Below are the maximum gap near the Fermi level and substitution energy of 9 bismuth-doped crystals. Every value was computed with PBEsol using Quantum ESPRESSO.

\begin{tabular}{lrrrr}
\hline
crystal & crystal structure & defect & max. gap near the Fermi level (eV) & substitution energy (eV) \\
\hline
Pb2TeS & R-3m & Bi-doped, cell of 28 atoms & 0.248 & 1.66 \\
Si4Ge & R-3m & Bi-doped, cell of 30 atoms & 0.326 & 1.63 \\
Na3Sb & Cmcm & Bi-doped, −1.2\% biaxial strain in the (11-20) plane, cell of 32 atoms & 0.361 & 0.22 \\
CaLiSb & P4/nmm & Bi-doped, +1\% biaxial strain in the (001) plane, cell of 24 atoms & 0.725 & 0.37 \\
SiSn3S8 & – & Bi-doped, sheet, cell of 24 atoms & 0.840 & 1.27 \\
CaPbS2 & R-3m & Bi-doped, cell of 28 atoms & 1.184 & 3.45 \\
SnSiO4 & C222\_1 & Bi-doped, cell of 24 atoms & 1.805 & 2.33 \\
SiC & P6\_3mc & Bi-doped, cell of 32 atoms & 1.887 & 6.60 \\
Si3N4 & P31c & Bi-doped, cell of 28 atoms & 1.962 & 7.98 \\
\hline
\end{tabular}

The substitution energy and the maximum gap near the Fermi level go roughly together in this table, in that a higher substitution energy usually comes with a larger maximum gap near the Fermi level. One exception is Bi-doped Pb2TeS against Bi-doped CaLiSb: Bi-doped Pb2TeS has the higher substitution energy (1.66 eV against 0.37 eV), yet its maximum gap near the Fermi level is smaller, at 0.248 eV compared with 0.725 eV. Bi-doped Si3N4 has the largest maximum gap near the Fermi level in the table, at 1.962 eV, while Bi-doped Pb2TeS has the smallest maximum gap near the Fermi level, at 0.248 eV. The mean maximum gap near the Fermi level is 1.364 eV for the 5 crystals that contain silicon and 0.629 eV for all the others.

The defects carry no charge, and atoms are exchanged with the pure elements when computing their energies.